UPET was used to calculate maximum zone-centre phonon frequency without LO shift and entropy at 298 K at the PET-OMAD-S level for 10 crystals that contain calcium, and the table reports the values obtained.

<table>
<tr><th>crystal</th><th>max. phonon at Γ, no LO shift (cm⁻¹)</th><th>entropy at 298 K (J/(K·mol of atoms))</th></tr>
<tr><td>CaI2 (Pnnm)</td><td>184.77</td><td>51.80</td></tr>
<tr><td>CaPd2Ge2 (I4/mmm)</td><td>240.87</td><td>37.60</td></tr>
<tr><td>CaGe2 (R-3m)</td><td>224.10</td><td>34.11</td></tr>
<tr><td>CaSi2 (CdI2 type)</td><td>441.16</td><td>27.94</td></tr>
<tr><td>CaAl2 (cubic Laves)</td><td>348.45</td><td>29.40</td></tr>
<tr><td>CaCN2 (R-3m)</td><td>2043.50</td><td>18.35</td></tr>
<tr><td>Ca2Si (Pnma)</td><td>262.30</td><td>32.47</td></tr>
<tr><td>CaGeBH (P3m1)</td><td>2021.70</td><td>16.76</td></tr>
<tr><td>CaSn (Cmcm)</td><td>181.04</td><td>41.00</td></tr>
<tr><td>CaCd2P2 (P-3m1)</td><td>249.49</td><td>34.92</td></tr>
</table>

The highest maximum zone-centre phonon frequency without LO shift in the table belongs to CaCN2 (2043.50 cm⁻¹), the lowest to CaSn (181.04 cm⁻¹). On the whole, maximum zone-centre phonon frequency without LO shift decreases as entropy at 298 K increases. Entries with a higher entropy at 298 K mostly show a lower maximum zone-centre phonon frequency without LO shift. The tendency does not hold for CaI2 compared with CaSn. Although the entropy at 298 K of CaI2 is higher (51.80 J/(K·mol of atoms) against 41.00 J/(K·mol of atoms)), its maximum zone-centre phonon frequency without LO shift, 184.77 cm⁻¹, is higher than the 181.04 cm⁻¹ of CaSn.